## Ionisation energy and electron affinity of films that contain antimony

For 10 films that contain antimony, ionisation energy and electron affinity were calculated with HSE06 using VASP 6.6.1. The results are listed below. Before the calculations, each structure was relaxed with r2SCAN.

```
crystal          crystal structure    film  ionisation energy (eV)  electron affinity (eV)
Al2GaSb3(11-20)               P3m1   8.7 Å                   5.202                    3.85
Al2GaInSb4(010)                 Cm   8.8 Å                   5.131                    3.79
GaSb(10-10)               wurtzite   3.7 Å                   5.377                    3.47
GaInSb2(11-20)                 R3m   4.5 Å                   5.238                    3.57
Al3Sb2As(010)                 Imm2   6.4 Å                   5.620                    4.80
LiSbO3(11-20)                  R-3   7.8 Å                   8.533                    4.73
NaSbO3(11-20)                  R-3   8.0 Å                   8.111                    4.48
AlSb(110)              zinc blende   8.7 Å                   5.320                    3.91
Al3SbAs2(11-20)               P3m1  10.3 Å                   5.480                    4.24
CdSb(010)                     Pbca  12.4 Å                   4.770                    3.76
```

- The table shows a tendency for ionisation energy to be higher where electron affinity is larger.
- Compare Al2GaSb3(11-20) and GaSb(10-10): Al2GaSb3(11-20) has the larger electron affinity (3.85 eV, 3.47 eV), yet its ionisation energy of 5.202 eV is lower than that of GaSb(10-10), 5.377 eV.
- Ionisation energy is highest for LiSbO3(11-20) (8.533 eV) and lowest for CdSb(010) (4.770 eV).